For this exercise I calculated the mean nearest-neighbour distance and density of 12 crystals that contain arsenic with HSE06, running VASP, and collected the results in the table below. The mean atomic mass column is taken from the formula, not from the calculations.

| crystal | mean nearest-neighbour distance (Å) | density (g/cm³) | mean atomic mass (u) |
|---|---|---|---|
| Mg2AuAs (Heusler) | 2.889 | 7.2 | 80 |
| MgIn2SnAs4 (I-4) | 2.613 | 5.0 | 84 |
| Mg2ZnAs2 (P3m1) | 2.611 | 4.4 | 53 |
| In3AsP2 (I-4m2) | 2.575 | 5.0 | 80 |
| Al8Ga2Sb5AsP4 (C2) | 2.479 | 3.9 | 58 |
| Ga6Cu2AsP3Te4 (Fmm2) | 2.462 | 5.3 | 76 |
| ZnSnAsP (P-4) | 2.459 | 5.0 | 72 |
| Al2Ga3As5 (Imm2) | 2.457 | 4.6 | 64 |
| CdGeAsP (Cc) | 2.420 | 5.1 | 73 |
| ZnAl4As4S (R3m) | 2.405 | 3.8 | 51 |
| Cd2SiGeAs2P2 (P1) | 2.371 | 4.8 | 67 |
| Be2SiGeAs3P (P1) | 2.232 | 4.2 | 47 |

I see a tendency for mean atomic mass and density to go up together, with some exceptions. Among the exceptions I count MgIn2SnAs4 and Ga6Cu2AsP3Te4. Here the crystal with the higher mean atomic mass, MgIn2SnAs4 (84 u against 76 u), has the lower density (5.0 g/cm³ against 5.3 g/cm³). The volume per atom is 27.943 Å³ for MgIn2SnAs4 and 24.024 Å³ for Ga6Cu2AsP3Te4. This is why MgIn2SnAs4 is less dense than Ga6Cu2AsP3Te4 despite its heavier atoms: density is mean atomic mass divided by volume per atom. In3AsP2 and CdGeAsP do not follow the tendency either: In3AsP2 has the higher mean atomic mass (80 u against 73 u), yet its density is lower (5.0 g/cm³ against 5.1 g/cm³). No crystal in the table has a density above that of Mg2AuAs (7.2 g/cm³) or below that of ZnAl4As4S (3.8 g/cm³).